## Computed change in volume per atom and distance to the site's neighbours of point defects in crystals that contain molybdenum

All values in this table were calculated with rev-vdW-DF2, using VASP. It covers the change in volume per atom and distance to the site's neighbours of 11 point defects in crystals that contain molybdenum.

```
crystal     crystal structure                      defect  change in volume (%)  mean distance to neighbours (Å)
WMoTe2S2                P-6m2  Sb-doped, cell of 24 atoms                   3.9                             2.63
Mo4Te5Se3                  Pm                    12.5% Al                   3.0                             2.68
W2Mo2Te7Se               P3m1  In-doped, cell of 36 atoms                   2.0                             2.96
ReMo3S8                  Pmm2                    12.5% As                   1.5                             2.57
TaWMo2S8                 P3m1                    4.17% Sb                   1.4                             2.95
WMoTe4                  P-3m1  Nb-doped, cell of 36 atoms                   0.3                             2.77
TiMoTe2Se2               P3m1   P-doped, cell of 24 atoms                  -0.7                             2.40
Mo2TeSe3                P-6m2  Br-doped, cell of 36 atoms                  -1.0                             2.60
Mo2TeS3                  P3m1  Se-doped, cell of 24 atoms                  -1.1                             2.53
NbMoTeSe3                P3m1  As-doped, cell of 24 atoms                  -1.1                             2.56
TaMoTe2Se2              P-6m2                     12.5% P                  -1.4                             2.46
```

As a rule, where the change in volume per atom was larger, the distance to the site's neighbours was larger too. The trend did not hold for Sb-doped WMoTe2S2 compared with TaWMo2S8 with 4.17% Sb. Although Sb-doped WMoTe2S2 had the larger change in volume per atom (3.9 % versus 1.4 %), its distance to the site's neighbours (2.63 Å) was smaller than that of TaWMo2S8 with 4.17% Sb (2.95 Å). The tendency also failed for P-doped TiMoTe2Se2 compared with As-doped NbMoTeSe3. The change in volume per atom was larger for P-doped TiMoTe2Se2, at -0.7 % against -1.1 % for As-doped NbMoTeSe3, and yet the distance to the site's neighbours of P-doped TiMoTe2Se2, at 2.40 Å, was smaller than the 2.56 Å of As-doped NbMoTeSe3. Averaged over the 4 crystals that contain tungsten, the change in volume per atom was 1.9 %. For the rest it was -0.1 %.